Here are 7 crystals of space group P3m1 with their minimum direct gap, density and mean nearest-neighbour distance. None of these numbers were measured. They come from rev-vdW-DF2 calculations run in VASP.

```
crystal     minimum direct gap (eV)  density (g/cm³)  mean nearest-neighbour distance (Å)
ZnPbNCl                       1.704            5.832                                2.129
Zn2GeS3                       1.341            3.732                                2.376
W3MoSe6S2                     0.624            8.247                                2.503
Zn2GeSe3                      1.212            4.741                                2.503
W4Te5Se3                      0.885            9.479                                2.647
HfSn2Se4S2                    0.850            5.945                                2.671
Sn2Se3S                       0.842            5.501                                2.699
```

The mean nearest-neighbour distance ranges from 2.129 Å for ZnPbNCl up to 2.699 Å for Sn2Se3S. The minimum direct gap and the mean nearest-neighbour distance tend to move in opposite directions. Where the minimum direct gap is larger, the mean nearest-neighbour distance is usually smaller. HfSn2Se4S2 and W3MoSe6S2 go against the trend. The minimum direct gap is 0.850 eV for HfSn2Se4S2 and 0.624 eV for W3MoSe6S2. But the mean nearest-neighbour distance is 2.671 Å for HfSn2Se4S2 and 2.503 Å for W3MoSe6S2, so it is larger for HfSn2Se4S2.